For 13 films with (11-20) faces, the table gives the surface energy and mean nearest-neighbour distance. These values come from calculations with PET-OMat-S, carried out in UPET.

| crystal | crystal structure | film | surface energy (J/m²) | mean nearest-neighbour distance (Å) |
|---|---|---|---|---|
| NaAgBrCl(11-20) | R3m | 8.3 Å | 0.2 | 2.680 |
| Cd2TeSe(11-20) | R3m | 8.9 Å | 0.2 | 2.689 |
| InBiTe2(11-20) | R-3m | 6.7 Å | 0.3 | 3.116 |
| Mg2SeS(11-20) | P3m1 | 4.1 Å | 0.4 | 2.418 |
| Al3Ga2Sb4P(11-20) | R3m | 6.4 Å | 0.5 | 2.585 |
| Li4AlCu2Ag(11-20) | R-3m | 8.5 Å | 0.5 | 2.565 |
| Al3In2SbAs4(11-20) | R3m | 6.4 Å | 0.5 | 2.524 |
| NaCuAs(11-20) | P6_3/mmc | 6.1 Å | 0.7 | 2.528 |
| HfTiSbP(11-20) | P6_3mc | 7.5 Å | 1.4 | 2.514 |
| Co2NiSi6(11-20) | P-3m1 | 5.7 Å | 1.6 | 2.301 |
| BP(11-20) | wurtzite | 9.5 Å | 1.7 | 1.924 |
| AlB2(11-20) | P6/mmm | 6.0 Å | 2.1 | 1.910 |
| HfTiCN(11-20) | R3m | 6.3 Å | 2.9 | 2.025 |

The mean nearest-neighbour distance spans from 1.910 Å for AlB2(11-20) up to 3.116 Å for InBiTe2(11-20). On the whole, crystals with a larger mean nearest-neighbour distance have a lower surface energy, though there are exceptions. The tendency does not always hold. For NaCuAs(11-20) the mean nearest-neighbour distance is 2.528 Å, for Mg2SeS(11-20) it is 2.418 Å. The surface energy of NaCuAs(11-20) is 0.7 J/m², which is higher than the 0.4 J/m² of Mg2SeS(11-20).